The table below lists the substitution energy and density of states near the Fermi level of 9 sulfur-doped crystals. All values were calculated with PBE in VASP 6.6.1.

```
crystal,crystal structure,defect,substitution energy (eV),DOS within 0.4 eV of the Fermi level (states/eV per atom)
TaW2N3,P-6m2,"S-doped, cell of 24 atoms",1.61,0.41
PtTeSe,P3m1,"S-doped, cell of 27 atoms",0.21,0.32
Ga4Bi3Sb,I4mm,"S-doped, cell of 32 atoms",-0.67,0.33
ZrNbN2,P-6m2,"S-doped, cell of 36 atoms",2.60,0.40
Au2PbP2,Cmcm,"S-doped, cell of 30 atoms",1.02,0.34
MoP,WC type,"S-doped, cell of 36 atoms",0.63,0.39
HfC,rock salt,"S-doped, cell of 54 atoms",-0.66,0.15
Ga3AsPN,P3m1,"S-doped, cell of 24 atoms",-0.34,0.09
NiMoP,P-62m,"S-doped, cell of 27 atoms",1.52,0.69
```

Crystals with a higher density of states near the Fermi level tended to have a higher substitution energy as well. The trend was broken by S-doped Ga4Bi3Sb and S-doped Ga3AsPN: although the density of states near the Fermi level of S-doped Ga4Bi3Sb (0.33 states/eV per atom) was higher than that of S-doped Ga3AsPN (0.09 states/eV per atom), its substitution energy (−0.67 eV) was lower than that of S-doped Ga3AsPN (−0.34 eV). The density of states near the Fermi level ranged from 0.09 states/eV per atom for S-doped Ga3AsPN to 0.69 states/eV per atom for S-doped NiMoP.

Only neutral defects were considered, with energies given relative to exchanging atoms with the pure elements.